The table below lists the Fermi velocity, mean nearest-neighbour distance and density of states near the Fermi level of 6 crystals that contain indium, calculated with RPBE in VASP. The mean atomic mass is not a result of the calculations but follows directly from the formula.

```json
[
  {"crystal": "GaInSbP (P3m1)", "mean Fermi velocity (×10⁵ m/s)": 3.369, "mean atomic mass (u)": 84.32, "mean nearest-neighbour distance (Å)": 2.62, "DOS within 0.2 eV of the Fermi level (states/eV per atom)": 0.16},
  {"crystal": "InCu (CsCl type)", "mean Fermi velocity (×10⁵ m/s)": 11.105, "mean atomic mass (u)": 89.18, "mean nearest-neighbour distance (Å)": 2.89, "DOS within 0.2 eV of the Fermi level (states/eV per atom)": 0.42},
  {"crystal": "In2CN (R-3m)", "mean Fermi velocity (×10⁵ m/s)": 4.810, "mean atomic mass (u)": 63.91, "mean nearest-neighbour distance (Å)": 2.40, "DOS within 0.2 eV of the Fermi level (states/eV per atom)": 0.45},
  {"crystal": "Al3In (I4/mmm)", "mean Fermi velocity (×10⁵ m/s)": 13.900, "mean atomic mass (u)": 48.94, "mean nearest-neighbour distance (Å)": 3.02, "DOS within 0.2 eV of the Fermi level (states/eV per atom)": 0.47},
  {"crystal": "GaInTe2 (P4/mmm)", "mean Fermi velocity (×10⁵ m/s)": 7.587, "mean atomic mass (u)": 109.94, "mean nearest-neighbour distance (Å)": 3.08, "DOS within 0.2 eV of the Fermi level (states/eV per atom)": 0.49},
  {"crystal": "La3In (Cu3Au type)", "mean Fermi velocity (×10⁵ m/s)": 2.659, "mean atomic mass (u)": 132.89, "mean nearest-neighbour distance (Å)": 3.64, "DOS within 0.2 eV of the Fermi level (states/eV per atom)": 1.53}
]
```

Where the mean nearest-neighbour distance is larger, the density of states near the Fermi level is in most cases higher too. This does not hold for GaInSbP and In2CN. The mean nearest-neighbour distance of GaInSbP is larger (2.62 Å against 2.40 Å), while its density of states near the Fermi level is lower (0.16 states/eV per atom against 0.45 states/eV per atom). At 3.64 Å, the mean nearest-neighbour distance of La3In is the largest in the table, while In2CN has the smallest, 2.40 Å.